# The maximum atomic spin moments of crystals of space group P-62m

For 7 crystals of space group P-62m, the following table gives the maximum atomic spin moments as calculated with PBE in SIESTA. The mean atomic mass in the table is not a result of the calculations but follows from the formula.

| crystal | max. spin moment of an atom (μB) | mean atomic mass (u) |
|---|---|---|
| CrFePt2P2 | 2.8 | 93.3 |
| CrFePd2P2 | 3.0 | 63.8 |
| MnFeAs | 3.1 | 61.9 |
| CrNiAs | 3.0 | 61.9 |
| CrFeCo2P2 | 2.0 | 47.9 |
| CrFeNi2P2 | 2.4 | 47.9 |
| TiCrB | 1.0 | 36.9 |

In most cases, a crystal with a higher mean atomic mass also has a larger maximum atomic spin moment. An exception is CrFePt2P2: its mean atomic mass of 93.3 u is higher than that of MnFeAs (61.9 u), while its maximum atomic spin moment of 2.8 μB is smaller than that of MnFeAs (3.1 μB). The series CrFeNi2P2 2.4 μB, CrFePd2P2 3.0 μB, CrFePt2P2 2.8 μB differs only in one element, taken from successive rows of one group, and the maximum atomic spin moment does not follow a single direction.